Using UPET with PET-OMat-S, we computed the shear modulus, mean nearest-neighbour distance and elastic constant C11 for a set of 19 crystals that contain nitrogen, listed in the table that follows.

```
crystal,structure,shear modulus (GPa),mean nearest-neighbour distance (Å),C11 (GPa)
Ti4MoN5,P-6m2,188.27,2.1346,528.6
Sc3In2N5,I4/mmm,115.55,2.2507,362.8
Sc4GaN5,I4/m,126.53,2.2229,342.3
TaCrN2,P-6m2,172.40,2.1246,501.0
Sc2TaNbN4,P-6m2,192.39,2.2165,527.9
Nb2Ru3N5,R-3m,66.87,2.1338,441.0
YSc3In4N8,P3m1,42.15,2.1523,196.5
ScAl5N6,P-4m2,95.39,1.9290,352.4
YAlGa2N4,P-42m,58.55,1.9910,207.3
Hf6TaC4N3,R3m,163.15,2.2670,460.1
WN,wurtzite,91.92,2.0166,403.3
YSc2Ga2N5,R-3m,67.04,2.2353,337.7
YAlN2,P-6m2,39.17,2.1615,176.0
Zr4TiN5,R-3m,135.13,2.2566,405.1
Y2In3N5,I4/mmm,96.58,2.3174,275.0
YScIn2N4,I-4m2,92.52,2.2860,251.5
HfVCN,P4/mmm,176.54,2.1539,441.4
TaVCN,P-6,131.25,2.0355,423.4
TaNbCr2N2,P4mm,149.75,2.0880,508.4
```

The shear modulus spans from 39.17 GPa for YAlN2 up to 192.39 GPa for Sc2TaNbN4. As a rule, though not without exceptions, a crystal with a higher shear modulus in this table also has a higher elastic constant C11. Compare Sc4GaN5 with Nb2Ru3N5: the shear modulus is higher for Sc4GaN5 (126.53 GPa against 66.87 GPa), while the elastic constant C11 is lower (342.3 GPa against 441.0 GPa). Y2In3N5 does not follow the tendency either. Its shear modulus of 96.58 GPa is higher than the 91.92 GPa of WN, while its elastic constant C11 of 275.0 GPa is lower than that of WN, which is 403.3 GPa. The mean shear modulus is 66.00 GPa among the 6 crystals that contain yttrium and 138.86 GPa among the rest. A nearly equal shear modulus, 91.92 GPa for WN and 92.52 GPa for YScIn2N4, does not mean a similar elastic constant C11: here it is 403.3 GPa against 251.5 GPa.